# Volume per atom and formation energy of crystals of space group Immm that contain nickel

For 15 crystals of space group Immm that contain nickel, the table gives volume per atom and formation energy as calculated with PBE in VASP. Only the formula is needed for the mean atomic mass, so this column is not a calculated result.

```
crystal       mean atomic mass (u)  volume per atom (Å³)  formation energy (eV/atom)
Dy6Ni2Sn                     134.6                  25.4                      -0.413
Ho8Tm4Ni5Sb                  133.9                  23.9                      -0.420
Tm6GaNi2                     133.4                  23.4                      -0.397
Pr3Ni4Pb4                    135.1                  22.5                      -0.261
Pr2SmNi4Sn4                  103.8                  21.1                      -0.517
Nd3Ga9Ni2                     84.1                  18.8                      -0.564
Sr3Fe4Ni2Ge6                  69.3                  18.1                      -0.353
Tb2TmGa8Ni3                   87.2                  17.2                      -0.569
ZrNiGe2                       73.8                  17.2                      -0.298
Tb3Ni4Ge4                     91.1                  17.0                      -0.723
Sr3Fe2Ni4P6                   53.0                  16.9                      -0.800
Al2Ni                         37.6                  13.5                      -0.397
Co3Ni2Si10                    38.3                  13.0                      -0.453
DyV2Ni10                      65.5                  12.3                      -0.213
MnFeNi5Pt                     74.9                  12.0                      -0.154
```

In this table the formation energy and the volume per atom show no clear relation. Of the crystals in the table, MnFeNi5Pt has the highest formation energy, -0.154 eV/atom, and Sr3Fe2Ni4P6 the lowest formation energy, -0.800 eV/atom.